For 9 crystals that contain copper, the table gives the Drude plasma energy, electron mean free path at 300 K, product of resistivity and mean free path and volume per atom. These are calculated values, obtained with r2SCAN in the unnamed plane-wave code.

```
crystal            Drude plasma energy (eV)  electron mean free path at 300 K (nm)  resistivity × mean free path (×10⁻¹⁶ Ω m²)  volume per atom (Å³)
TiCu4Ir (F-43m)                        3.21                                      3                                        11.5                 12.44
TiCu4Ag (F-43m)                        3.70                                      2                                        10.4                 13.16
TiAl2Cu (P4/mmm)                       4.68                                      8                                        13.1                 14.45
HfInCu2 (Heusler)                      5.60                                     10                                        12.5                 16.00
Cu2Rh (Immm)                           5.67                                      9                                         7.4                 12.38
CuSnSb (Pmn2_1)                        5.96                                      8                                        13.0                 22.73
Cu3Ge (I4/mmm)                         7.26                                     13                                         9.3                 12.37
Cu4AuSn (F-43m)                        7.29                                      8                                         9.0                 14.12
InCu2 (P4/nmm)                         9.41                                     14                                         7.0                 15.50
```

Of all entries, InCu2 has the longest electron mean free path at 300 K (14 nm) and TiCu4Ag has the shortest electron mean free path at 300 K (2 nm). Looking down the table, you will see that a longer electron mean free path at 300 K mostly comes with a higher Drude plasma energy, although not in every case. A case that breaks the pattern is Cu4AuSn. Its Drude plasma energy of 7.29 eV is higher than the 5.60 eV of HfInCu2, and yet its electron mean free path at 300 K, at 8 nm, is shorter than the 10 nm of HfInCu2.